Results for single layers: electron affinity, minimum direct gap and ionisation energy

This table gives the electron affinity, minimum direct gap and ionisation energy of 10 single layers. The values are results of calculations with PBE in GPAW 26.7.0. The crystal structures had been relaxed beforehand with PBEsol.

```
crystal,electron affinity (eV),minimum direct gap (eV),ionisation energy (eV)
SnS,3.1,1.38,4.411
HfPtSe2S2,4.9,0.82,5.423
WMoSe2S2,3.7,1.75,5.457
Zr2Hf2Se5S3,5.1,0.57,5.684
NbReS4,4.4,1.64,5.748
Hf2SeS3,5.1,0.81,5.885
GaIn2Se3,4.2,1.85,5.889
Zr2SeS3,5.3,0.68,5.933
Ti2Se3S,5.6,0.43,5.999
NaBiCl4,4.7,3.05,7.518
```

On the whole, the electron affinity is smaller where the minimum direct gap is larger. This is a tendency, not a law. NaBiCl4 is an exception. Its minimum direct gap is larger than that of SnS (3.05 eV against 1.38 eV). Yet its electron affinity, 4.7 eV, is larger than that of SnS, 3.1 eV.

On average, the minimum direct gap is 0.99 eV for the 7 crystals that contain selenium, and 2.02 eV for the rest. At the top of the range lies NaBiCl4, with a minimum direct gap of 3.05 eV. At the bottom lies Ti2Se3S, with 0.43 eV.